Effective hole mass, formation energy, band gap and density for crystals of three elements

For 9 crystals of three elements we ran PBEsol calculations in VASP. The table shows the resulting effective hole mass, formation energy, band gap and density.

```json
[
  {"crystal": "Tl2SiF6", "structure": "Fm-3m", "hole mass (mₑ)": 1.11, "formation energy (eV/atom)": -2.6466, "band gap (eV)": 4.8, "density (g/cm³)": 6.2},
  {"crystal": "Cs5Br2Cl3", "structure": "Cmmm", "hole mass (mₑ)": 1.22, "formation energy (eV/atom)": -1.9506, "band gap (eV)": 4.7, "density (g/cm³)": 4.3},
  {"crystal": "PbZrO3", "structure": "Amm2", "hole mass (mₑ)": 0.57, "formation energy (eV/atom)": -2.5681, "band gap (eV)": 2.6, "density (g/cm³)": 7.9},
  {"crystal": "YAgSe2", "structure": "P3m1", "hole mass (mₑ)": 0.39, "formation energy (eV/atom)": -1.1972, "band gap (eV)": 1.5, "density (g/cm³)": 5.8},
  {"crystal": "ScInN2", "structure": "Pmn2_1", "hole mass (mₑ)": 1.09, "formation energy (eV/atom)": -0.8693, "band gap (eV)": 1.5, "density (g/cm³)": 5.3},
  {"crystal": "MgZn3Se4", "structure": "R3m", "hole mass (mₑ)": 0.27, "formation energy (eV/atom)": -0.7912, "band gap (eV)": 1.4, "density (g/cm³)": 4.8},
  {"crystal": "Al5In2Sb7", "structure": "I-4m2", "hole mass (mₑ)": 0.13, "formation energy (eV/atom)": -0.0924, "band gap (eV)": 0.8, "density (g/cm³)": 4.7},
  {"crystal": "CsBe4P3", "structure": "P4/mmm", "hole mass (mₑ)": 0.29, "formation energy (eV/atom)": -0.3844, "band gap (eV)": 0.7, "density (g/cm³)": 3.3},
  {"crystal": "Al4Sb3P", "structure": "Pmm2", "hole mass (mₑ)": 0.33, "formation energy (eV/atom)": -0.1900, "band gap (eV)": 0.5, "density (g/cm³)": 3.9}
]
```

- The band gap ranges from 0.5 eV for Al4Sb3P up to 4.8 eV for Tl2SiF6.
- If you compare pairs of crystals, the one with the higher formation energy mostly has the smaller band gap.
- The tendency does not hold for Cs5Br2Cl3 and PbZrO3. The formation energy of Cs5Br2Cl3 is -1.9506 eV/atom and that of PbZrO3 is -2.5681 eV/atom, but the band gap of Cs5Br2Cl3 (4.7 eV) is larger than that of PbZrO3 (2.6 eV).

With PBEsol, calculated band gaps tend to come out smaller than measured ones.